### Calculated ionisation energy and band gap for films with (010) faces that contain oxygen

The table below lists ionisation energy and band gap for 12 films with (010) faces that contain oxygen, calculated with PBE+D3 in CP2K 2026.2. Crystal structures were relaxed beforehand with PBEsol.

| crystal | crystal structure | film | ionisation energy (eV) | band gap (eV) |
|---|---|---|---|---|
| SrCa3O4(010) | C2/m | 8.6 Å | 3.3 | 1.987 |
| Si6Sb2N4O3(010) | – | 8 Å, Sb at the surface | 4.0 | 1.364 |
| Si6As2N4O3(010) | – | 8 Å, As at the surface | 4.8 | 0.778 |
| Si2As2O(010) | Cmc2_1 | 12.6 Å | 5.1 | 0.535 |
| Si6P2N4O3(010) | – | 8 Å, P at the surface | 5.5 | 1.429 |
| MgZnO2(010) | Cm | 8.2 Å | 5.8 | 2.054 |
| MgZn3O4(010) | Cm | 6.5 Å | 5.9 | 1.839 |
| Cd2SnO4(010) | Pbam | 14.9 Å | 5.9 | 0.584 |
| Si2N2O(010) | – | 8 Å, N at the surface | 6.6 | 3.034 |
| GeSnO4(010) | Cmmm | 13.1 Å | 7.4 | 0.972 |
| SiGeO4(010) | Cmmm | 9.2 Å | 7.5 | 2.031 |
| SnO2(010) | Pbca | 14.5 Å | 8.2 | 1.322 |

Si2N2O(010) has the largest band gap, 3.034 eV, and Si2As2O(010) the smallest, 0.535 eV. Knowing band gap gives no clear indication of ionisation energy for these crystals. The 3 crystals that contain tin have a mean band gap of 0.959 eV. The others average 1.672 eV.